For 8 aluminium-doped crystals that contain sulfur, we calculated substitution energy, distance to the site's neighbours and change in volume per atom with PBEsol, using the unnamed code. The results are given in the following table.

| crystal | crystal structure | defect | substitution energy (eV) | mean distance to neighbours (Å) | change in volume (%) |
|---|---|---|---|---|---|
| FeAg2SnS4 | Fmm2 | Al-doped, cell of 32 atoms | -1.5 | 2.2813 | -1.68 |
| InCd2AgS4 | I-42m | Al-doped, cell of 40 atoms | -1.3 | 2.2754 | -1.39 |
| GaCuHg2S4 | I-4 | Al-doped, cell of 32 atoms | -1.0 | 2.3169 | -0.68 |
| Ga2SeS2 | I4_1md | Al-doped, cell of 30 atoms | -0.8 | 2.3098 | -0.15 |
| CdSbS2Br | C2/m | Al-doped, cell of 30 atoms | -0.2 | 2.4934 | -0.23 |
| Pb2SeS | P4/mmm | Al-doped, cell of 32 atoms | 0.4 | 2.6817 | -1.51 |
| CdZnS2 | R3m | Al-doped, cell of 32 atoms | 0.6 | 2.3298 | 1.39 |
| Zn5CdTe5S | P3m1 | Al-doped, cell of 48 atoms | 0.6 | 2.6492 | -0.08 |

Among these crystals, Al-doped CdZnS2 has the largest change in volume per atom (1.39 %), while Al-doped FeAg2SnS4 has the smallest (-1.68 %). There is a general tendency for the substitution energy to be higher in crystals whose change in volume per atom is larger. An exception is found in Al-doped GaCuHg2S4 and Al-doped Pb2SeS. The change in volume per atom is -0.68 % for Al-doped GaCuHg2S4 and -1.51 % for Al-doped Pb2SeS, so Al-doped GaCuHg2S4 has the larger change in volume per atom, while its substitution energy, -1.0 eV, is lower than that of Al-doped Pb2SeS, 0.4 eV. The defect energies are for neutral defects, with atoms exchanged with the pure elements.